**Films with (0001) faces compared by work function and mean nearest-neighbour distance**

The work function and mean nearest-neighbour distance of 14 films with (0001) faces were calculated with PBEsol, using VASP, and are collected in the table.

\begin{tabular}{lrrrr}
\hline
crystal & crystal structure & film & work function (eV) & mean nearest-neighbour distance (Å) \\
\hline
Lu(0001) & hcp & 10.7 Å & 3.450 & 3.31 \\
Cu(0001) & hcp & 12.5 Å & 4.979 & 2.51 \\
Ru(0001) & – & 13 Å, Ru at the surface & 5.142 & 2.58 \\
Co(0001) & P6\_3/mmc & 6.0 Å & 5.130 & 2.41 \\
Sb(0001) & R-3m & 14.7 Å & 4.251 & 2.92 \\
Zn(0001) & hcp & 7.2 Å & 4.502 & 2.61 \\
Ag(0001) & – & 12 Å, Ag at the surface & 4.564 & 2.86 \\
Zr(0001) & P6/mmm & 5.2 Å & 3.843 & 2.87 \\
InAg2(0001) & – & 8 Å, Ag at the surface & 4.267 & 2.84 \\
Na3Bi(0001) & P6\_3/mmc & 19.3 Å & 2.852 & 3.16 \\
Mg(0001) & hcp & 20.6 Å & 3.728 & 3.16 \\
Ti(0001) & hcp & 18.3 Å & 4.515 & 2.77 \\
SnSb3(0001) & – & 15 Å, Sn at the surface & 4.611 & 2.93 \\
Al2InNi2(0001) & – & 10 Å, In at the surface & 3.985 & 2.45 \\
\hline
\end{tabular}

At 5.142 eV, the work function of Ru(0001) is the largest in the table. That of Na3Bi(0001), 2.852 eV, is the smallest. On the whole, the mean nearest-neighbour distance is smaller where the work function is larger. Compare SnSb3(0001) with Al2InNi2(0001): the work function is 4.611 eV and 3.985 eV respectively, so SnSb3(0001) has the larger work function, yet its mean nearest-neighbour distance is larger (2.93 Å against 2.45 Å).